For 9 crystals of three elements, PBE calculations in VASP yield the effective electron mass, minimum direct gap and effective hole mass shown in the table.

```
crystal      structure  electron mass (mₑ)  minimum direct gap (eV)  hole mass (mₑ)
Mg2SiO4           Pnma                0.40                    4.663             2.2
CdSnO3            Pnma                0.14                    0.656             2.0
Bi3AsO7            P-1                0.95                    2.181             1.9
YAl3N4              Pm                0.28                    2.940             1.8
Al7InN8           P3m1                0.46                    1.365             0.8
Ba4Se3S          Pm-3m                0.43                    2.064             0.5
HfPdSn    half-Heusler                0.50                    1.257             0.5
HfSeS              R3m                0.27                    0.341             0.3
Al3In5N8          P3m1                0.08                    0.342             0.3
```

A larger effective hole mass usually goes with a larger minimum direct gap in this set. The trend fails for CdSnO3 against Ba4Se3S: CdSnO3 leads in effective hole mass (2.0 mₑ against 0.5 mₑ), but its minimum direct gap is smaller (0.656 eV against 2.064 eV). The minimum direct gap ranges from 0.341 eV for HfSeS up to 4.663 eV for Mg2SiO4.